How crystals of space group R3m compare in density and band gap

For 16 crystals of space group R3m, we calculate the density and band gap with SCAN, running the calculations in VASP 6.6.1, and collect the results in the table below.

```
crystal     density (g/cm³)  band gap (eV)
AlInBiAs              5.901            0.0
AlBSb2                4.928            0.0
SiGe2Sn               4.871            0.0
Ga2SbAs               5.423            0.0
SbAs                  6.395            0.0
TiMoC                 6.822            0.0
MgIn3Pt2             10.035            0.0
HfVWC2               12.281            0.0
SiPbAs2               5.898            0.0
SiPbSb2               6.028            0.0
SiPbBi2               7.613            0.0
GaInO3                6.393            0.9
AlInAs2               4.768            0.9
Al3Ga4As6P            4.450            1.1
Al4InP5               2.934            1.4
CsClO3                3.774            5.9
```

The highest density belongs to HfVWC2 (12.281 g/cm³) and the lowest to Al4InP5 (2.934 g/cm³). Where the density is higher, the band gap tends to be smaller. With a density of 6.393 g/cm³, GaInO3 outranks SiGe2Sn at 4.871 g/cm³. Its band gap, however, comes out larger: 0.9 eV for GaInO3 against 0.0 eV for SiGe2Sn. Each step down the group brings a larger value of the density: SiPbAs2 5.898 g/cm³, SiPbSb2 6.028 g/cm³, SiPbBi2 7.613 g/cm³.